Computed formation energy, density and volume per atom of crystals of space group C2/m

Here are the calculated formation energy, density and volume per atom for 10 crystals of space group C2/m, obtained with PBE+D3(BJ) in VASP.

```
crystal     formation energy (eV/atom)  density (g/cm³)  volume per atom (Å³)
HfPtSe2S2                      -0.8965             7.85                  21.0
ZrPt3Se8                       -0.5553             8.48                  21.3
Hf3TeSe2S3                     -1.4100             7.13                  23.7
ZrHf4Se10                      -1.3390             7.29                  24.2
As2Te2Se                        0.0039             6.28                  25.6
CuAsBr4                        -0.4919             4.88                  26.0
As2Te3                         -0.0127             6.45                  27.4
SbBr3                          -0.8346             4.43                  33.9
Cs2SiSe4                       -0.8836             4.11                  35.2
LiBiI4                         -1.0113             5.53                  36.2
```

The volume per atom ranges from 21.0 Å³ for HfPtSe2S2 to 36.2 Å³ for LiBiI4. In most cases, the crystal with the larger volume per atom has the lower density. An exception is LiBiI4: its volume per atom is larger than that of SbBr3 (36.2 Å³ against 33.9 Å³), yet its density is higher (5.53 g/cm³ against 4.43 g/cm³). LiBiI4 is denser than SbBr3 because its atoms are heavier on average, 121 u against 90 u. This holds although LiBiI4 has the larger volume per atom, as density is mean atomic mass over volume per atom. The 3 crystals that contain hafnium have a mean volume per atom of 23.0 Å³. For the others the mean is 29.4 Å³.